## Table of maximum shift of a host atom and defect formation energy for point defects in crystals that contain sulfur

Listed below are 11 point defects in crystals that contain sulfur. For each, the maximum shift of a host atom and defect formation energy were calculated with PBE, using Quantum ESPRESSO.

| crystal | crystal structure | defect | max. shift of a host atom (Å) | defect formation energy (eV) |
|---|---|---|---|---|
| In2SN | R-3m | N vacancy, cell of 27 atoms | 0.2 | -0.742 |
| Zn4SeS3 | P3m1 | S-on-Se antisite, cell of 32 atoms | 0.1 | -0.293 |
| ScAlCS | Pmm2 | Al-on-Sc antisite, cell of 32 atoms | 0.1 | 0.788 |
| Nb3S4 | P6_3/m | S vacancy (6-fold site), cell of 27 atoms | 0.1 | 1.089 |
| Ge4TeSe2S | R3m | Se-on-Ge antisite (site 2 of 4), cell of 32 atoms | 0.3 | 1.314 |
| GaInS3 | R32 | S interstitial, cell of 31 atoms | 0.7 | 1.378 |
| CuRh2S4 | spinel | Cu vacancy, cell of 27 atoms | 0.0 | 1.400 |
| FeS2 | Pnnm | H interstitial, cell of 25 atoms | 0.1 | 1.892 |
| Zr3PtS8 | R-3m | O interstitial, cell of 25 atoms | 0.0 | 2.442 |
| Zn2SeS | P-4m2 | S vacancy, cell of 31 atoms | 0.6 | 3.530 |
| Al2CS | R3m | Al vacancy (4-fold site), −2% biaxial strain in the (0001) plane, cell of 27 atoms | 0.4 | 3.811 |

In this table, the defect formation energy does not follow the maximum shift of a host atom in any clear way. The largest value of the defect formation energy is 3.811 eV, for the Al vacancy in Al2CS. The smallest is -0.742 eV, for the N vacancy in In2SN. Only neutral defects are considered. Their energies assume exchange of atoms with the pure elements.